Computed density, mean nearest-neighbour distance and band gap of selected crystals of space group Imm2 that contain oxygen

Below are the density, mean nearest-neighbour distance and band gap of 10 crystals of space group Imm2 that contain oxygen, each obtained from an r2SCAN calculation in the unnamed plane-wave code.

```
crystal,density (g/cm³),mean nearest-neighbour distance (Å),band gap (eV)
Ba3In2Te3O3,5.51,2.532,0.000
LuYGa2O6,7.59,2.008,4.580
KYPdO3,5.61,2.118,1.125
Ba3In2Se3O3,5.49,2.459,0.786
BaTi2PbO6,6.94,2.016,2.671
Ba3In2S3O3,5.04,2.418,1.029
K2TaNbO6,5.79,2.095,2.505
Al2W2S7O,4.92,2.143,0.000
HfNbSnO6,8.38,2.155,0.000
HfTiNbO6,7.57,2.113,0.000
```

Along Ba3In2S3O3 1.029 eV, Ba3In2Se3O3 0.786 eV, Ba3In2Te3O3 0.000 eV, one element moves down its group and the band gap drops each time. Where the mean nearest-neighbour distance is larger, the band gap is usually smaller. Ba3In2S3O3 has a larger mean nearest-neighbour distance than HfTiNbO6 (2.418 Å against 2.113 Å). Its band gap is nevertheless larger: 1.029 eV against 0.000 eV. Although LuYGa2O6 and BaTi2PbO6 are close in mean nearest-neighbour distance (2.008 Å and 2.016 Å), the band gap of LuYGa2O6 is 4.580 eV and that of BaTi2PbO6 is 2.671 eV.